# Crystals of space group I-43d: calculated lattice parameter a and maximum zone-centre phonon frequency without LO shift

Gathered in the table are 8 crystals of space group I-43d, together with their lattice parameter a and maximum zone-centre phonon frequency without LO shift as calculated with UPET using PET-OMat-S.

```
crystal    a (Å)  max. phonon at Γ, no LO shift (cm⁻¹)
Sn3N4     7.5329                                681.36
Hf3P4     7.8349                                319.60
Hf3As4    8.1446                                197.65
Si3Sb4    9.1790                                331.59
Sr4P3     9.2929                                215.70
Sr4As3    9.5178                                143.68
Sr4Sn3   10.1124                                118.05
Sr4Pb3   10.2453                                109.86
```

At one end of the range of maximum zone-centre phonon frequencies without LO shift stands Sn3N4 with 681.36 cm⁻¹, at the other Sr4Pb3 with 109.86 cm⁻¹. The data suggest that the lattice parameter a is generally smaller in crystals whose maximum zone-centre phonon frequency without LO shift is higher. One departure from the trend concerns Si3Sb4 and Hf3P4. Although the maximum zone-centre phonon frequency without LO shift of Si3Sb4 is higher, at 331.59 cm⁻¹ compared with 319.60 cm⁻¹, its lattice parameter a is larger, 9.1790 Å against 7.8349 Å. A mean maximum zone-centre phonon frequency without LO shift of 146.82 cm⁻¹ is found for the 4 crystals that contain strontium, whereas the others reach an average of 382.55 cm⁻¹.